# Films that contain nitrogen: work function, maximum atomic spin moment and density of states near the Fermi level

For 6 films that contain nitrogen, the work function, maximum atomic spin moment and density of states near the Fermi level were calculated with PBEsol, using VASP 6.6.1, and the results are collected in the following table.

| crystal | crystal structure | film | work function (eV) | max. spin moment of an atom (μB) | DOS within 0.2 eV of the Fermi level (states/eV per atom) |
|---|---|---|---|---|---|
| CrW2MoN4(010) | Cm | 7.1 Å | 4.551 | 1.418 | 0.6 |
| HfTiCrN3(110) | I4mm | 6.5 Å | 2.883 | 2.762 | 0.3 |
| TaVN2(11-20) | P-6m2 | 5.7 Å | 4.215 | 0.654 | 0.5 |
| HfTiN2(11-20) | P-6m2 | 7.4 Å | 3.968 | 0.331 | 0.5 |
| Ta3Mo2N5(10-10) | – | 8 Å, Mo at the surface | 4.393 | 0.341 | 0.6 |
| Sr3MnN3(0001) | P6_3/m | 10.4 Å | 2.598 | 1.167 | 0.4 |

CrW2MoN4(010) stands at the upper end of the range, with a work function of 4.551 eV, and Sr3MnN3(0001) at the lower end, with 2.598 eV. In general, the work function increases with the density of states near the Fermi level, although the correspondence is not strict. Sr3MnN3(0001) departs from this tendency. Its density of states near the Fermi level is higher than that of HfTiCrN3(110) (0.4 states/eV per atom against 0.3 states/eV per atom), yet its work function is smaller (2.598 eV against 2.883 eV).